I run mBJ calculations in VASP for 11 crystals that contain carbon, and the table shows the resulting band gaps. Before these calculations, PBEsol serves to relax the crystal structures. I include the mean atomic mass for comparison, but it comes straight from the formula, not from the calculations.

```
crystal      structure  mean atomic mass (u)  band gap (eV)
CdCO3             R-3c                    34            5.5
CO2           P6_3/mmc                    15            4.8
Si2SnCO8          Imm2                    26            3.9
SnCO4             P2_1                    32            3.5
SiC        zinc blende                    20            2.3
Si2PbC3          I-4m2                    50            1.8
Na2Zn2SeC         P4mm                    45            1.6
Rb2PtC2          P-3m1                    78            1.6
K2PtC2           P-3m1                    59            1.5
Cs2PtC2          P-3m1                    97            1.4
TaBC2           P6_3mc                    54            0.3
```

Of all the crystals here, CdCO3 comes out with the largest band gap (5.5 eV), while TaBC2 has the smallest (0.3 eV). The band gap and the mean atomic mass mostly run against each other. A larger band gap usually comes with a lower mean atomic mass. Against this tendency, CdCO3 has a larger band gap than SiC (5.5 eV against 2.3 eV) and yet a higher mean atomic mass (34 u against 20 u). Averaged over the crystals that contain oxygen, 4 in all, the band gap is 4.4 eV. For the rest it is 1.5 eV. With one element going down a group (K2PtC2 1.5 eV, Rb2PtC2 1.6 eV, Cs2PtC2 1.4 eV), the band gap changes direction along the way.